# Formation energy and mean nearest-neighbour distance of crystals of space group Pmn2_1 that contain oxygen

The table below lists the formation energy and mean nearest-neighbour distance of 13 crystals of space group Pmn2_1 that contain oxygen, as calculated with MACE-MPA-0+D3(BJ) in MACE.

```json
[
  {"crystal": "Li3PO4", "formation energy (eV/atom)": -2.617, "mean nearest-neighbour distance (Å)": 1.697},
  {"crystal": "YScO3", "formation energy (eV/atom)": -3.638, "mean nearest-neighbour distance (Å)": 2.179},
  {"crystal": "GeSnO4", "formation energy (eV/atom)": -1.869, "mean nearest-neighbour distance (Å)": 1.952},
  {"crystal": "ZrTiO4", "formation energy (eV/atom)": -3.242, "mean nearest-neighbour distance (Å)": 1.902},
  {"crystal": "CdBi2O6", "formation energy (eV/atom)": -1.019, "mean nearest-neighbour distance (Å)": 2.146},
  {"crystal": "Bi2IClO2", "formation energy (eV/atom)": -1.282, "mean nearest-neighbour distance (Å)": 2.468},
  {"crystal": "MgZnO2", "formation energy (eV/atom)": -2.213, "mean nearest-neighbour distance (Å)": 1.973},
  {"crystal": "HfGeO4", "formation energy (eV/atom)": -2.765, "mean nearest-neighbour distance (Å)": 1.950},
  {"crystal": "SiGeO4", "formation energy (eV/atom)": -2.374, "mean nearest-neighbour distance (Å)": 1.822},
  {"crystal": "SnSiO4", "formation energy (eV/atom)": -2.280, "mean nearest-neighbour distance (Å)": 1.868},
  {"crystal": "ScTiO3", "formation energy (eV/atom)": -3.329, "mean nearest-neighbour distance (Å)": 2.075},
  {"crystal": "ScGaO3", "formation energy (eV/atom)": -2.699, "mean nearest-neighbour distance (Å)": 1.978},
  {"crystal": "HfSiO4", "formation energy (eV/atom)": -3.187, "mean nearest-neighbour distance (Å)": 1.860}
]
```

No clear connection between the formation energy and the mean nearest-neighbour distance can be seen in these results. Of the crystals in the table, CdBi2O6 has the highest formation energy, at -1.019 eV/atom, and YScO3 the lowest formation energy, at -3.638 eV/atom.